### Outward shift of the neighbours and maximum shift of a host atom of tellurium vacancies

Calculations with PET-OMat-S in UPET 0.3.1 give the outward shift of the neighbours and maximum shift of a host atom of the 11 tellurium vacancies listed here.

| crystal | crystal structure | defect | mean outward shift of neighbours (Å) | max. shift of a host atom (Å) |
|---|---|---|---|---|
| SrTe | rock salt | Te vacancy, cell of 31 atoms | 0.00 | 0.0 |
| MoTe2 | – | Te vacancy, sheet, cell of 35 atoms | -0.01 | 0.1 |
| MoTeS | – | Te vacancy, sheet, cell of 35 atoms | 0.05 | 0.1 |
| GeBiSbTe4 | – | Te vacancy (next to 3 Bi), sheet, cell of 27 atoms | -0.08 | 0.2 |
| AlInTeC | R3m | Te vacancy, cell of 27 atoms | -0.17 | 0.4 |
| Bi2Te2S | – | Te vacancy, sheet, cell of 34 atoms | -0.17 | 0.4 |
| SiTe2 | – | Te vacancy (site 2 of 2), sheet, cell of 23 atoms | -0.01 | 0.7 |
| Zn2TeSe | P3m1 | Te vacancy (site 1 of 3), cell of 35 atoms | -0.39 | 0.7 |
| Cd2TeSe | R3m | Te vacancy, cell of 27 atoms | -0.36 | 0.7 |
| ZnCdTe2 | R3m | Te vacancy (next to 3 Cd and 1 Zn), cell of 27 atoms | -0.37 | 0.8 |
| As2Te3 | – | Te vacancy (site 2 of 2), sheet, cell of 29 atoms | -0.38 | 1.1 |

The maximum shift of a host atom ranges from 0.0 Å for the Te vacancy in SrTe to 1.1 Å for the Te vacancy in As2Te3. As a rule, a larger outward shift of the neighbours goes with a smaller maximum shift of a host atom, though the pattern is not strict. One counterexample is the Te vacancy in SiTe2, whose outward shift of the neighbours of -0.01 Å is larger than that of the Te vacancy in AlInTeC (-0.17 Å), although its maximum shift of a host atom, 0.7 Å, is larger than the 0.4 Å of the Te vacancy in AlInTeC.